This data set holds 15 crystals of space group R-3m with their elastic constant C33 and mean nearest-neighbour distance, all calculated with PET-OMAD-S using UPET.

| crystal | C33 (GPa) | mean nearest-neighbour distance (Å) |
|---|---|---|
| Bi3Sb2Te5 | 41 | 3.148 |
| CdPbTe2 | 65 | 3.062 |
| CsLaS2 | 72 | 3.049 |
| KYS2 | 73 | 2.840 |
| BaGeF6 | 119 | 1.937 |
| Pb2HN | 123 | 2.551 |
| Sn2NCl | 137 | 2.614 |
| MgAg | 144 | 2.871 |
| TaWGe2 | 179 | 2.560 |
| Al2Cu5Ag | 238 | 2.484 |
| Mg3ZnSn2O8 | 272 | 2.006 |
| Zr2Ti4NbN7 | 390 | 2.153 |
| TaW3 | 394 | 2.771 |
| Sc6GaN7 | 403 | 2.210 |
| ZnB12C2 | 650 | 1.671 |

ZnB12C2 came out with the highest elastic constant C33 (650 GPa), while Bi3Sb2Te5 had the lowest (41 GPa). In most pairs of crystals, the one with the higher elastic constant C33 had the smaller mean nearest-neighbour distance. Not every pair followed it. TaW3 had a higher elastic constant C33 than BaGeF6 (394 GPa against 119 GPa), but a mean nearest-neighbour distance of 2.771 Å, which was larger than the 1.937 Å of BaGeF6.